Below are the calculated maximum atomic spin moment, distance to the site's neighbours and maximum gap near the Fermi level of 9 point defects in crystals that contain potassium. All values come from PBE calculations in GPAW.

```
crystal	crystal structure	defect	max. spin moment of an atom (μB)	mean distance to neighbours (Å)	max. gap near the Fermi level (eV)
K2AgAs	Cmcm	25% Sn	0.2	2.7188	0.571
KAgGeF6	F-43m	Sb-doped, cell of 36 atoms	0.2	2.0545	1.553
K2S	antifluorite	As-doped, cell of 24 atoms	0.3	3.3566	1.359
K2PtCl4	P4/mmm	Se-doped, cell of 28 atoms	0.3	2.3557	1.040
K2PtBr4	P4/mmm	12.5% Se, +2.4% biaxial strain in the (001) plane	0.3	2.3643	0.806
KBr	R-3m	Se-doped, −2.4% biaxial strain in the (111) plane, cell of 32 atoms	0.3	3.3520	3.312
K4Br3Cl	Pm-3m	Se-doped, cell of 32 atoms	0.3	3.3472	3.239
K2IBr	P4/mmm	S-doped, cell of 32 atoms	0.4	3.5293	2.593
CsK3Br4	Im-3m	S-doped, cell of 32 atoms	0.4	3.5380	2.922
```

As a tendency, the distance to the site's neighbours is larger for the crystals with a larger maximum atomic spin moment. Se-doped K2PtCl4 does not follow this tendency: its maximum atomic spin moment is larger than that of K2AgAs with 25% Sn (0.3 μB compared with 0.2 μB), yet its distance to the site's neighbours is smaller (2.3557 Å compared with 2.7188 Å). Among these crystals, the distance to the site's neighbours is largest for S-doped CsK3Br4, at 3.5380 Å, and smallest for Sb-doped KAgGeF6, at 2.0545 Å. A mean distance to the site's neighbours of 3.2262 Å is found for the 5 crystals that contain bromine, against 2.6214 Å for the remaining ones.